## Calculated maximum shift of a host atom, defect formation energy and outward shift of the neighbours of point defects in crystals that contain silicon

We calculated the maximum shift of a host atom, defect formation energy and outward shift of the neighbours of 15 point defects in crystals that contain silicon with SevenNet-l3i5. The calculations used SevenNet. The table gives the results.

```
crystal	crystal structure	defect	max. shift of a host atom (Å)	defect formation energy (eV)	mean outward shift of neighbours (Å)
PdPtSi2	Pmn2_1	Si vacancy (site 2 of 2), cell of 31 atoms	0.144	0.708	-0.001
SnSiO4	P-42_1m	Sn-on-Si antisite, cell of 24 atoms	0.227	3.356	0.178
Si2GeSn	P-4m2	Ge-on-Si antisite, cell of 32 atoms	0.080	-0.398	0.055
TiNbSi4	Amm2	Ti-on-Si antisite (site 3 of 4), cell of 30 atoms	0.130	0.256	0.048
PdPt7Si7Ge	Pm	Si vacancy (site 4 of 5), cell of 31 atoms	0.195	1.026	0.007
ZrSi2	Cmcm	Zr vacancy, cell of 29 atoms	0.208	1.979	-0.154
MgSiAs2	I-42d	Si-on-As antisite, cell of 32 atoms	0.071	1.490	-0.036
SiO2	C2	Si vacancy (site 1 of 2), cell of 35 atoms	0.977	5.207	-0.090
Si9C	R3m	Si vacancy (site 8 of 9), cell of 39 atoms	0.288	2.006	-0.286
Si3Ge5	P3m1	Ge-on-Si antisite (site 1 of 3), cell of 32 atoms	0.057	-0.030	0.050
SiGe4SnN8	C2/m	Si-on-Ge antisite (4-fold site), cell of 28 atoms	0.086	-1.543	-0.072
PdPtSi	Amm2	Pd-on-Pt antisite (4-fold site), cell of 36 atoms	0.051	0.077	0.015
WSiC2	R3m	W vacancy, cell of 27 atoms	0.210	2.707	0.131
Si2GeN4	Pm	N vacancy (site 3 of 8), cell of 27 atoms	0.152	5.192	-0.086
SiGe2	Imm2	Ge vacancy (next to 1 Ge and 3 Si), cell of 29 atoms	0.394	2.273	-0.343
```

The Si vacancy in SiO2 has the highest defect formation energy, 5.207 eV. The Si-on-Ge antisite in SiGe4SnN8 has the lowest defect formation energy, -1.543 eV. Crystals with a higher defect formation energy tend to have a larger maximum shift of a host atom. An exception is the N vacancy in Si2GeN4. Its defect formation energy of 5.192 eV is higher than the 2.006 eV of the Si vacancy in Si9C. Its maximum shift of a host atom of 0.152 Å is smaller than the 0.288 Å of the Si vacancy in Si9C. With similar defect formation energies of 5.207 eV and 5.192 eV, the Si vacancy in SiO2 and the N vacancy in Si2GeN4 still differ in maximum shift of a host atom, at 0.977 Å and 0.152 Å. The defects are neutral, and their energies are given for exchange of atoms with the pure elements.